This section turns to 12 crystals that contain caesium, whose density and mean nearest-neighbour distance were computed with PBEsol as implemented in VASP 6.6.1 and are listed in the table that follows.

```
crystal     structure  density (g/cm³)  mean nearest-neighbour distance (Å)
CsBa        CsCl type             2.96                                4.618
CsRbSn2I6      P4/mmm             4.34                                3.328
Cs2ScAuCl6      P-3m1             4.20                                2.743
Cs5Br2Cl3        Immm             3.57                                3.467
Cs2AgBiF6       Fm-3m             5.74                                2.477
Cs2GeF6         P-3m1             4.67                                2.107
Cs2InBiBr6      Fm-3m             4.48                                3.117
Cs2NaScF6       Fm-3m             4.38                                2.280
CsCuO2           Cmcm             4.41                                2.097
Cs2ScTlCl6      Fm-3m             3.70                                2.803
CsMgBr3      P6_3/mmc             4.13                                2.884
Cs2GaTlCl6     P4/mmm             4.14                                2.787
```

The highest density in the table is found for Cs2AgBiF6, namely 5.74 g/cm³, and the lowest for CsBa, namely 2.96 g/cm³. Looking across the table, the mean nearest-neighbour distance is mostly smaller where the density is higher, even if this does not hold for every pair of crystals. The comparison between Cs2InBiBr6 and Cs2ScAuCl6 does not fit this picture. The density of Cs2InBiBr6 is 4.48 g/cm³, higher than the 4.20 g/cm³ of Cs2ScAuCl6, but the mean nearest-neighbour distance of Cs2InBiBr6 is larger, at 3.117 Å compared with 2.743 Å. The 3 crystals that contain fluorine have a mean density of 4.93 g/cm³, while the remaining ones have a mean of 3.99 g/cm³. CsRbSn2I6 and Cs2NaScF6 have nearly the same density, 4.34 g/cm³ and 4.38 g/cm³, yet their values of mean nearest-neighbour distance differ clearly, at 3.328 Å and 2.280 Å.